We calculate the work function and surface energy of 9 films with (10-10) faces that contain aluminium with r2SCAN, using VASP 6.6.1, and collect the values in the table below.

| crystal | crystal structure | film | work function (eV) | surface energy (J/m²) |
|---|---|---|---|---|
| Ta2AlC(10-10) | P6_3/mmc | 10.6 Å | 4.217 | 3.139 |
| Hf2AlN(10-10) | P6_3/mmc | 13.7 Å | 3.915 | 2.584 |
| AlAgO2(10-10) | R-3m | 4.2 Å | 5.571 | 2.530 |
| Ti3Al2Mo(10-10) | P-3m1 | 3.9 Å | 4.027 | 2.374 |
| ZrAl2(10-10) | P6_3/mmc | 13.7 Å | 3.817 | 1.792 |
| Sc2Al(10-10) | P6_3/mmc | 4.2 Å | 3.463 | 1.545 |
| ThAlRh(10-10) | P-62m | 6.1 Å | 2.773 | 1.512 |
| Zn2Al7(10-10) | P-31m | 16.9 Å | 4.114 | 0.970 |
| AlInAs2(10-10) | P-3m1 | 6.7 Å | 5.218 | 0.572 |

In this table, the work function does not follow the surface energy in any clear way. The surface energy is highest for Ta2AlC(10-10), at 3.139 J/m², and lowest for AlInAs2(10-10), at 0.572 J/m².